### Table of distance to the site's neighbours, substitution energy and change in volume per atom for a set of antimony-doped crystals that contain sulfur

For 15 antimony-doped crystals that contain sulfur, the distance to the site's neighbours, substitution energy and change in volume per atom have been calculated with PBEsol, using VASP 6.6.1. The results are collected in the table below.

```
crystal,crystal structure,defect,mean distance to neighbours (Å),substitution energy (eV),change in volume (%)
Te2S,C2,"Sb-doped, cell of 24 atoms",2.553,-0.037,-1.239
Mg2Zn2SeS3,P3m1,"Sb-doped, +1.6% biaxial strain in the (0001) plane, cell of 32 atoms",2.572,2.402,1.311
LaS2,P2_1/c,"Sb-doped, cell of 24 atoms",3.104,3.810,2.829
NaS,P6_3/mmc,"Sb-doped, +1% biaxial strain in the (0001) plane, cell of 32 atoms",2.507,1.914,1.577
PtTeS,P3m1,"Sb-doped, cell of 27 atoms",2.659,-0.228,-0.281
Cd3Se2S,P-3m1,"Sb-doped, cell of 24 atoms",2.867,1.915,2.828
CdSnS3,R32,"Sb-doped, cell of 40 atoms",2.716,0.962,1.517
Co2NiS4,spinel,"Sb-doped, cell of 28 atoms",2.466,2.380,5.888
Zn6TeSe3S2,P3m1,"Sb-doped, cell of 36 atoms",2.540,2.338,1.131
Pb5Se4S,R-3m,"Sb-doped, cell of 30 atoms",2.912,1.153,-0.703
Mg2Hg2SeS3,Fmm2,"Sb-doped, cell of 32 atoms",2.737,2.546,2.166
SnPbSeS,R3m,"Sb-doped, cell of 28 atoms",2.858,1.129,-0.623
ZnHgTeS,Pmm2,"Sb-doped, cell of 32 atoms",2.637,1.031,-0.362
ZnCo2S4,spinel,"Sb-doped, cell of 28 atoms",2.523,2.397,3.920
ZnGeCS,I2_12_12_1,"Sb-doped, cell of 32 atoms",2.557,2.723,2.456
```

Of the crystals in the table, Sb-doped LaS2 has the highest substitution energy, at 3.810 eV, and Sb-doped PtTeS the lowest, at -0.228 eV. The table shows a tendency for change in volume per atom and substitution energy to increase together, though not without exceptions. This does not hold for Sb-doped Cd3Se2S and Sb-doped Mg2Zn2SeS3. The change in volume per atom is 2.828 % for Sb-doped Cd3Se2S and 1.311 % for Sb-doped Mg2Zn2SeS3, while the substitution energy is 1.915 eV and 2.402 eV, so the substitution energy of Sb-doped Cd3Se2S is lower. Averaged over the 4 crystals that contain tellurium, the substitution energy is 0.776 eV. For the remaining crystals the mean is 2.121 eV.